Computed mean nearest-neighbour distance and surface energy for films that contain nitrogen

Using CP2K with PBE, the mean nearest-neighbour distance and surface energy were calculated for 8 films that contain nitrogen, and the results are collected below.

```
crystal,crystal structure,film,mean nearest-neighbour distance (Å),surface energy (J/m²)
Ca2N(11-20),R-3m,7.2 Å,2.260,0.792
TaNO(001),P2_1/c,5.1 Å,1.912,1.355
GaAlN2(11-20),P3m1,6.3 Å,1.854,1.902
Mo2N(10-11),R-3m,12.2 Å,2.121,2.271
BN(11-20),wurtzite,3.8 Å,1.465,2.496
TaWN2(010),Pmc2_1,11.7 Å,2.158,2.505
Ti2N(001),rutile,4.5 Å,1.966,2.611
HfTi2N3(001),Immm,18.3 Å,2.128,2.665
```

Within this set, the surface energy shows no consistent dependence on the mean nearest-neighbour distance. Of all entries, the surface energy is highest for HfTi2N3(001), at 2.665 J/m², and lowest for Ca2N(11-20), at 0.792 J/m².